For 16 crystals of three elements, the density of states near the Fermi level and maximum atomic spin moment were computed with PBE using VASP, and the results are collected in the following table.

| crystal | DOS within 0.2 eV of the Fermi level (states/eV per atom) | max. spin moment of an atom (μB) |
|---|---|---|
| Ce3GaBr3 (Pm-3m) | 3.784 | 0.99 |
| CdCo2Hg (Heusler) | 1.888 | 1.16 |
| MgCo4Ge (P-6m2) | 1.685 | 1.35 |
| LaNdBi2 (R-3m) | 1.530 | 3.13 |
| FeNi2Pt (R3m) | 1.206 | 2.79 |
| Ti2AlCo (P4/mmm) | 1.154 | 0.37 |
| Mn2FeCo (F-43m) | 1.025 | 2.55 |
| Co2AgRu (P3m1) | 0.970 | 1.74 |
| Co3Cu5Ru2 (P-6m2) | 0.840 | 1.39 |
| Co3Ag5Ru2 (P-6m2) | 0.825 | 1.49 |
| GaFe2Co (P4/mmm) | 0.749 | 2.47 |
| Mn3GeC (Pm-3m) | 0.681 | 1.03 |
| TiCrN2 (P3m1) | 0.668 | 2.12 |
| ScCo3P2 (P6/mmm) | 0.640 | 0.05 |
| MnGaPt (P6_3/mmc) | 0.604 | 3.61 |
| CaNiF3 (cubic perovskite) | 0.434 | 1.18 |

When the density of states near the Fermi level is compared with the maximum atomic spin moment across the table, no systematic trend emerges. CdCo2Hg and CaNiF3 have nearly the same maximum atomic spin moment (1.16 μB and 1.18 μB) but clearly different densities of states near the Fermi level (1.888 states/eV per atom and 0.434 states/eV per atom).